### The band gap and volume per atom of crystals that contain silver as calculated

Using the unnamed code with HSE12, the band gap and volume per atom were calculated for 7 crystals that contain silver, and the table below presents them side by side. The mean atomic mass requires no calculation of the crystal at all, since it follows from the formula.

```
crystal      structure  mean atomic mass (u)  band gap (eV)  volume per atom (Å³)
CuAgHgSiTe4        I-4                   114           1.00                 29.75
Ag2HgSiTe4       I-42m                   119           0.95                 31.54
CuAgHgSnSe4        I-4                   101           0.67                 26.40
TiAlAg2         P4/mmm                    73           0.00                 16.85
Ag5Sn              R32                   110           0.00                 18.55
AgPt            P4/nmm                   151           0.00                 16.19
TiCu4Ag          F-43m                    68           0.00                 13.46
```

On the whole, the volume per atom and the band gap rise together: where the volume per atom is larger, the band gap is mostly larger too, with some exceptions. A counterexample is provided by Ag2HgSiTe4, whose volume per atom of 31.54 Å³ is larger than the 29.75 Å³ of CuAgHgSiTe4, while its band gap (0.95 eV) is nevertheless smaller than the 1.00 eV of CuAgHgSiTe4. The two ends of the table in volume per atom are Ag2HgSiTe4, with 31.54 Å³, and TiCu4Ag, with 13.46 Å³, the former having the largest volume per atom and the latter the smallest volume per atom.